### Computed basal-plane product of resistivity and mean free path, Young's modulus, basal-plane Drude plasma energy and elastic constant C12 of crystals of space group P4/mmm

The table lists the basal-plane product of resistivity and mean free path, Young's modulus, basal-plane Drude plasma energy and elastic constant C12 of 16 crystals of space group P4/mmm, calculated at the PBEsol level with VASP.

| crystal | basal-plane product of resistivity and mean free path (×10⁻¹⁶ Ω m²) | Young's modulus (GPa) | basal-plane Drude plasma energy (eV) | C12 (GPa) |
|---|---|---|---|---|
| Co2RuSi3 | 7.894 | 222.7 | 5.38 | 222.25 |
| AlRh2W | 13.441 | 376.0 | 5.30 | 109.10 |
| Ru2SiGe | 14.234 | 270.4 | 6.14 | 138.53 |
| Ti3AlCu2 | 7.410 | 144.4 | 4.81 | 105.89 |
| InCuSn2 | 8.030 | 19.2 | 9.15 | 64.06 |
| ZrHfB2 | 7.101 | 224.1 | 6.91 | 177.01 |
| NbVMo2 | 6.221 | 226.2 | 8.05 | 213.94 |
| Ti3Rh2Mo | 11.027 | 160.5 | 4.02 | 197.20 |
| Al2NiRu | 10.393 | 274.4 | 5.29 | 140.09 |
| ZrVSi2 | 13.981 | 99.1 | 3.39 | 167.96 |
| ZrTaB2 | 9.879 | 328.7 | 6.32 | 189.91 |
| VWSi4 | 15.727 | 411.4 | 3.93 | 155.59 |
| Pt2WMo | 6.782 | 411.5 | 6.71 | 97.39 |
| AgIr2W | 5.413 | 287.3 | 7.69 | 131.58 |
| AlCuPt2 | 23.790 | 246.1 | 3.71 | 159.52 |
| NbZn | 7.559 | 184.4 | 6.73 | 112.85 |

Among the crystals considered, Co2RuSi3 has the highest elastic constant C12 (222.25 GPa), while InCuSn2 has the lowest (64.06 GPa). For the crystals listed, the basal-plane Drude plasma energy shows no evident dependence on the elastic constant C12. Crystals that contain copper, 3 in number, show a mean elastic constant C12 of 109.82 GPa, whereas the others show a mean of 157.95 GPa.